Table of effective electron mass, maximum zone-centre phonon frequency without LO shift and elastic constant C12 for crystals that contain calcium

Calculated with LDA in SIESTA, the effective electron mass, maximum zone-centre phonon frequency without LO shift and elastic constant C12 of 9 crystals that contain calcium are collected in the table below.

| crystal | electron mass (mₑ) | max. phonon at Γ, no LO shift (cm⁻¹) | C12 (GPa) |
|---|---|---|---|
| CaP2C (R-3m) | 0.17 | 1296.6 | 32 |
| CaAg2GeO4 (I-42m) | 0.22 | 704.0 | 109 |
| Ca4SbPO (I4mm) | 0.21 | 427.5 | 32 |
| NaCaP (P-62m) | 0.29 | 306.8 | 26 |
| Ca2PI (P3m1) | 0.70 | 267.0 | 22 |
| CaMg2Bi2 (P-3m1) | 0.05 | 241.0 | 30 |
| Ca2SbI (P3m1) | 0.61 | 221.7 | 20 |
| Ca2BiI (P3m1) | 0.60 | 214.7 | 19 |
| CaPbSe2 (R-3m) | 0.19 | 207.0 | 30 |

With 0.70 mₑ, Ca2PI has the largest effective electron mass listed, while CaMg2Bi2 has the smallest at 0.05 mₑ. The table shows a tendency for a higher elastic constant C12 to go along with a smaller effective electron mass. CaAg2GeO4 and CaMg2Bi2 go against this tendency. The elastic constant C12 of CaAg2GeO4 is higher (109 GPa against 30 GPa), but its effective electron mass is larger (0.22 mₑ against 0.05 mₑ). Averaged over the 3 crystals that contain iodine, the effective electron mass is 0.64 mₑ. For the rest it is 0.19 mₑ.